Computed band gaps for crystals that contain gallium

The table below collects the band gaps for 6 crystals that contain gallium, computed with LDA+SOC in GPAW 26.7.0. For the structures, we used ones already relaxed with r2SCAN+D3(BJ), a separate method from the one used here. Unlike the other columns, the mean atomic mass follows from the formula alone.

```
crystal             band gap (eV)  mean atomic mass (u)
Ga2SeS (P6_3mc)              1.09                    63
GaSe (P6_3/mmc)              0.72                    74
GaSe (R3m)                   0.71                    74
Ga2TeS (R3m)                 0.40                    75
GaInSe2 (P-6m2)              0.35                    86
NbGaTe2Se2 (P-6m2)           0.00                    96
```

Most of the time, the crystal with the higher mean atomic mass is the one with the smaller band gap.